For 6 crystals that contain indium, effective electron mass and bulk modulus were calculated with rev-vdW-DF2 in CP2K, and the table gives the results.

<table>
<tr><th>crystal</th><th>structure</th><th>electron mass (mₑ)</th><th>bulk modulus (GPa)</th></tr>
<tr><td>AlInTe2</td><td>P-6m2</td><td>0.308</td><td>23</td></tr>
<tr><td>AlGaIn2Te4</td><td>P3m1</td><td>0.268</td><td>21</td></tr>
<tr><td>Al2In2SbP3</td><td>Amm2</td><td>0.091</td><td>61</td></tr>
<tr><td>YAl2InN4</td><td>P-42m</td><td>0.215</td><td>147</td></tr>
<tr><td>ScInN2</td><td>P3m1</td><td>0.199</td><td>132</td></tr>
<tr><td>ScInN2</td><td>R-3m</td><td>0.392</td><td>185</td></tr>
</table>

Of all entries, ScInN2 (R-3m) has the largest effective electron mass (0.392 mₑ) and Al2In2SbP3 the smallest (0.091 mₑ). Knowing the effective electron mass of a crystal here says little about its bulk modulus.